I ran PET-OMat-S calculations in UPET 0.3.1 for 12 crystals of four elements, and the table gives the resulting maximum zone-centre phonon frequency without LO shift, minimum optical phonon frequency and Young's modulus.

| crystal | structure | max. phonon at Γ, no LO shift (cm⁻¹) | min. optical phonon at Γ (cm⁻¹) | Young's modulus (GPa) |
|---|---|---|---|---|
| Cu3Ag3GeSn | Pmm2 | 184 | 39.66 | 58 |
| Ni5IrWMo | Amm2 | 255 | 101.09 | 257 |
| Al4CoNi2Ru | Pmmm | 422 | 153.88 | 240 |
| SrCdPCl | Pmm2 | 292 | 60.95 | 37 |
| HfWSiC | R3m | 643 | 115.69 | 103 |
| BaNa2NCl | P4/mmm | 360 | -28.05 | 49 |
| B7As2P3N2 | Imm2 | 882 | 69.07 | 292 |
| NiMoSiGe | P2_1/m | 408 | 86.90 | 165 |
| Cd2HgSe2S | Imm2 | 251 | 28.34 | 40 |
| Hf2CrWN2 | P4mm | 528 | 99.74 | 348 |
| Co2Pt2SnSb | R3m | 181 | 36.50 | 29 |
| In4CuAuSn4 | C2 | 153 | 33.60 | 36 |

Crystals with a higher maximum zone-centre phonon frequency without LO shift mostly had a higher Young's modulus as well. This did not hold for SrCdPCl compared with Cu3Ag3GeSn. With a higher maximum zone-centre phonon frequency without LO shift of 292 cm⁻¹ against 184 cm⁻¹, SrCdPCl still had a lower Young's modulus, 37 GPa against 58 GPa.

Another exception was HfWSiC. Its maximum zone-centre phonon frequency without LO shift of 643 cm⁻¹ was higher than the 255 cm⁻¹ of Ni5IrWMo, but its Young's modulus, 103 GPa, was lower than the 257 GPa of Ni5IrWMo. A close pair in maximum zone-centre phonon frequency without LO shift was Ni5IrWMo and Cd2HgSe2S, at 255 cm⁻¹ and 251 cm⁻¹. Their Young's modulus was not close at all: 257 GPa and 40 GPa. Taking only the 3 crystals that contain nitrogen, I got a mean maximum zone-centre phonon frequency without LO shift of 590 cm⁻¹. The others gave a mean of 310 cm⁻¹. Any phonon frequency listed as negative was really an imaginary frequency, and that told us the structure was not stable in this form. Calculations of this kind did not show whether all of these crystals can be made, and some of them exist only on paper.